This table covers 6 sheets that contain bismuth. Its columns give the electron affinity, minimum direct gap and ionisation energy, computed with PBE+D3 using GPAW. The structures were relaxed beforehand. That was done with PBE.

```
crystal   electron affinity (eV)  minimum direct gap (eV)  ionisation energy (eV)
BiSb5Se9                    5.00                      0.8                     5.5
BiCl3                       4.48                      3.3                     7.8
BiSb5Te9                    4.40                      0.9                     5.1
BiBr3                       4.32                      3.1                     7.3
BiI3                        4.03                      2.7                     6.6
BiSb3Te6                    3.94                      0.7                     4.5
```

Now compare the ionisation energy with the minimum direct gap. Crystals whose ionisation energy is higher mostly have a larger minimum direct gap too. This is a tendency, not a strict rule. Compare BiSb5Se9 with BiSb5Te9. The ionisation energy is 5.5 eV for BiSb5Se9 and 5.1 eV for BiSb5Te9. The minimum direct gap is 0.8 eV for BiSb5Se9 and 0.9 eV for BiSb5Te9. So here the trend breaks, since the minimum direct gap of BiSb5Se9 is smaller.